# Computed band gap, effective hole mass and effective electron mass for a set of crystals that contain nitrogen

The following table gives calculated values for the band gap, effective hole mass and effective electron mass of 11 crystals that contain nitrogen. The calculations were carried out in CP2K 2026.2 with PBEsol. It should be mentioned that the crystal structures were taken from an earlier relaxation with r2SCAN. Unlike the other columns, the mean atomic mass does not come from the calculations but from the formula of each crystal.

```
crystal     structure  mean atomic mass (u)  band gap (eV)  hole mass (mₑ)  electron mass (mₑ)
B2PN            P-4m2                    17          1.107            0.31                 0.3
Sc5GaN6          Amm2                    32          0.697            0.36                 0.5
Si2SnN4          Imma                    33          1.782            0.66                 0.4
MgZrN2           P3m1                    36          2.197            0.54                 0.8
AlIn3B2N6          Cm                    40          0.730            0.36                 0.2
TiCdN2           P3m1                    47          0.636            0.36                 0.3
Y5GaN6           Amm2                    50          0.663            0.33                 0.3
Y2Br3N           Ibam                    72          2.689            0.61                 1.2
La2Lu2N3F3         Pm                    73          1.084            1.10                 0.7
Hf2N2O          P-3m1                    80          1.809            0.32                 0.5
Hf2SN2          P-3m1                    83          0.835            0.40                 0.4
```

Broadly speaking, the band gap increases with the effective electron mass in this set, so that a larger effective electron mass generally means a larger band gap. The trend does not hold for Sc5GaN6 and B2PN. Although the effective electron mass of Sc5GaN6 is larger (0.5 mₑ compared with 0.3 mₑ), its band gap of 0.697 eV is smaller than the 1.107 eV of B2PN.